Computed volume per atom and density, crystals that contain hafnium

For 7 crystals that contain hafnium, volume per atom and density were calculated with PET-MAD-S 1.6+D3(BJ), using UPET. The results are collected below. Unlike the other values, the mean atomic mass comes directly from the formula.

| crystal | structure | volume per atom (Å³) | mean atomic mass (u) | density (g/cm³) |
|---|---|---|---|---|
| Hf5Se4S6 | P3m1 | 23.385 | 93.38 | 6.631 |
| HfSeS | P-3m1 | 23.730 | 96.51 | 6.753 |
| HfGeO4 | I-4m2 | 12.187 | 52.52 | 7.156 |
| Ba3ZrHf2O9 | P4/mmm | 14.534 | 66.95 | 7.648 |
| Hf3TiO8 | I-42m | 10.798 | 59.28 | 9.116 |
| HfTiPb2O6 | I4/m | 12.914 | 73.68 | 9.473 |
| HfO2 | fluorite | 10.686 | 70.16 | 10.903 |

No crystal in the table exceeds the volume per atom of HfSeS, 23.730 Å³, and none falls below that of HfO2, 10.686 Å³. Density and volume per atom mostly change in opposite directions, with higher densities going along with smaller volumes per atom. The trend does not always hold. HfSeS has a higher density than Hf5Se4S6 (6.753 g/cm³ against 6.631 g/cm³), yet its volume per atom is larger: 23.730 Å³ compared with 23.385 Å³.